Band gaps of crystals that contain oxygen

For 12 crystals that contain oxygen, the table gives band gaps as calculated with PBEsol in VASP. The crystal structures were relaxed beforehand with another method, PBE. The mean atomic mass needs no calculation of the crystal, since the formula fixes it.

```
crystal	structure	mean atomic mass (u)	band gap (eV)
Ba4TaNbAl2O12	I4/mmm	53.46	0.56
Al2CuO4	spinel	25.93	0.00
HfAl2PbO6	P-3m1	53.56	1.14
HfTiPb2O6	P4/mmm	73.68	1.63
SrGeO3	R32	41.65	1.27
Na2NiO6	R-3	22.30	0.00
Sr2MgB2O6	C2/m	28.83	4.43
ZrHf2TiO8	Pmm2	52.01	2.25
KSrTiBiO6	F-43m	47.96	0.58
ZrNbPb2O6	R3m	69.45	0.00
Zr3TiO8	Amm2	37.46	2.72
ZrHf3O8	Amm2	62.89	4.33
```

The mean atomic mass does not follow the band gap in any clear way across these crystals.

Caution: some of these crystals exist only on paper, and calculations like these cannot tell whether all of them can be made.